Elemental crystals: calculated volume per atom and density

Using VASP with PBE+MBD, we obtained the volume per atom and density of 6 elemental crystals, listed below.

```
crystal	volume per atom (Å³)	density (g/cm³)
C (P6_3/mmc)	5.6	3.54
B (Pm-3m)	6.5	2.75
Te (R-3m)	32.1	6.60
Te (P4/nmm)	37.0	5.72
Pb (fcc)	30.3	11.37
Ge (diamond)	23.3	5.18
```

The volume per atom is largest for Te (P4/nmm) (37.0 Å³) and smallest for C (5.6 Å³). The volume per atom and the density broadly rise together: where the volume per atom is larger, the density is mostly higher. The trend does not hold for Te (P4/nmm) and Pb. Although Te (P4/nmm) has the larger volume per atom (37.0 Å³ versus 30.3 Å³), its density of 5.72 g/cm³ is lower than the 11.37 g/cm³ of Pb. We obtain the density as mean atomic mass over volume per atom, in u/Å³, and convert to g/cm³ with a factor of 1.6605.